Calculated band gaps of crystals of space group R3

I calculated the band gaps of 15 crystals of space group R3 with LAK in VASP 6.6.1 and list the results in the table below. The geometries come from an earlier relaxation with PBEsol, not from the method used for the properties. The mean atomic mass is taken from the formula of each crystal and does not come from the computations.

| crystal | band gap (eV) | mean atomic mass (u) |
|---|---|---|
| Cr3ReSi4 | 0.000 | 56.8 |
| Ru4Si3Sn | 0.174 | 75.9 |
| Mn3TeO6 | 0.504 | 38.8 |
| Mn3WO6 | 1.289 | 44.5 |
| Sc2AlInSe6 | 1.359 | 70.6 |
| Li2NbBiO6 | 2.055 | 41.2 |
| Na2HfMoO6 | 2.325 | 41.6 |
| Li2TaVO6 | 2.849 | 34.2 |
| ScIn3O6 | 3.039 | 48.5 |
| MgZn5S6 | 3.485 | 45.3 |
| Hf3Si3N8 | 3.499 | 52.3 |
| Li7SbO6 | 4.728 | 19.0 |
| AlGaO3 | 4.951 | 28.9 |
| YSc3O6 | 5.013 | 32.0 |
| Sc2AlGaO6 | 5.660 | 28.3 |

Of all entries, Sc2AlGaO6 has the largest band gap (5.660 eV) and Cr3ReSi4 the smallest (0.000 eV). In general, the mean atomic mass is lower where the band gap is larger, although the trend is not strict. An exception: Hf3Si3N8 has a larger band gap than Mn3TeO6 (3.499 eV against 0.504 eV), yet its mean atomic mass of 52.3 u is higher than the 38.8 u of Mn3TeO6. Averaged over the 3 crystals that contain silicon, the band gap is 1.224 eV. The remaining crystals average 3.105 eV.